# Mean nearest-neighbour distance and c-axis lattice thermal conductivity at 300 K for a set of crystals of space group I4_1/amd

We report the mean nearest-neighbour distance and c-axis lattice thermal conductivity at 300 K of 10 crystals of space group I4_1/amd, calculated at the PET-OMat-S level with UPET 0.3.1.

```
crystal  mean nearest-neighbour distance (Å)  c-axis lattice thermal conductivity at 300 K (W/(m K))
HfSiO4                                1.7201                                                      19
ScVO4                                 1.8042                                                       3
YVO4                                  1.8361                                                       9
BiVO4                                 1.8582                                                       3
HfTiO4                                1.8616                                                       2
LaVO4                                 1.8676                                                       9
LiAlO2                                1.9122                                                      18
TiO2                                  1.9495                                                       4
LiGaO2                                1.9902                                                       8
Mg2NF                                 2.1436                                                       9
```

The c-axis lattice thermal conductivity at 300 K ranges from 2 W/(m K) for HfTiO4 to 19 W/(m K) for HfSiO4. In this table, the mean nearest-neighbour distance and the c-axis lattice thermal conductivity at 300 K show no clear relation. HfTiO4 and LaVO4 are close in mean nearest-neighbour distance (1.8616 Å, 1.8676 Å) yet far apart in c-axis lattice thermal conductivity at 300 K (2 W/(m K), 9 W/(m K)).